For 9 crystals of three elements, we calculated density of states near the Fermi level, elastic constant C11 and elastic constant C33 with r2SCAN+rVV10 as implemented in the unnamed plane-wave code, and the results are collected below.

| crystal | structure | DOS within 0.2 eV of the Fermi level (states/eV per atom) | C11 (GPa) | C33 (GPa) |
|---|---|---|---|---|
| ZnCoSe2 | P-4m2 | 0.07 | 80.0 | 23.0 |
| CdPbS2 | P4/mmm | 0.10 | 110.7 | 146.1 |
| Hf3Te5Se | R3 | 0.10 | 88.2 | 33.6 |
| BaMg4Si3 | P4/mmm | 0.11 | 119.7 | 109.7 |
| Ga2CoS4 | P-3m1 | 0.24 | 120.7 | 54.6 |
| CaPd5Se | P4/mmm | 0.36 | 170.4 | 180.4 |
| Ni2SeS | P-6m2 | 0.63 | 181.1 | 194.1 |
| Cu2SeS | P-6m2 | 0.70 | 134.5 | 136.8 |
| ReTeS | R3m | 0.79 | 115.5 | 51.1 |

The elastic constant C11 and the elastic constant C33 tend to go up together: where the elastic constant C11 is higher, the elastic constant C33 is mostly higher as well. Look at Ga2CoS4 and CdPbS2 to see that the rule is not strict: Ga2CoS4 has a higher elastic constant C11 (120.7 GPa against 110.7 GPa), but a lower elastic constant C33 (54.6 GPa against 146.1 GPa).